### Table of Fermi velocity and lattice parameter a for crystals of space group R-3m that contain carbon

The Fermi velocity and lattice parameter a of 7 crystals of space group R-3m that contain carbon are collected here. Each value is the result of a calculation with r2SCAN-L in VASP.

```
crystal  mean Fermi velocity (×10⁵ m/s)  a (Å)
NbVC2                             4.584  3.075
TaVC2                             4.654  3.077
TiNbC2                            6.054  3.122
TaNbC2                            7.176  3.168
HfTaC2                            7.396  3.212
ZrTaC2                            7.208  3.235
ZrNbC2                            6.211  3.242
```

The Fermi velocity mostly follows the lattice parameter a. A larger lattice parameter a usually comes with a higher Fermi velocity. Not every crystal fits. ZrNbC2 has the larger lattice parameter a (3.242 Å, against 3.212 Å for HfTaC2) but the lower Fermi velocity (6.211 ×10⁵ m/s, against 7.396 ×10⁵ m/s).